Calculated effective electron mass and band gap for crystals that contain selenium

Calculations with PBE in Quantum ESPRESSO were carried out for 10 crystals that contain selenium, and the resulting effective electron mass and band gap are collected in the table.

```
crystal,structure,electron mass (mₑ),band gap (eV)
Cd5TeSe2S2,I-4m2,0.1,0.4
BeCd2HgSe4,Pm,0.1,0.4
Ge2SnTe2Se,P3m1,0.3,0.5
Pb3TeSeS,P3m1,0.1,0.6
MgBiSbSe4,C2/m,0.3,1.0
BaCaSeO,P4/mmm,0.4,1.5
MgZn3SeS3,R3m,0.2,1.6
CsRbAu2Se2,Amm2,0.5,1.7
BaMgSe2,R-3m,0.4,1.8
Li8Se3O,Pm-3m,0.4,2.4
```

Averaged over the 3 crystals that contain tellurium, the band gap comes to 0.5 eV, while the other crystals give a mean of 1.5 eV. On the whole, band gap increases along with effective electron mass: where the effective electron mass is larger, the band gap is usually larger too. A counterexample is given by CsRbAu2Se2 and Li8Se3O. Although CsRbAu2Se2 has the larger effective electron mass (0.5 mₑ against 0.4 mₑ), a smaller band gap is obtained for it (1.7 eV against 2.4 eV).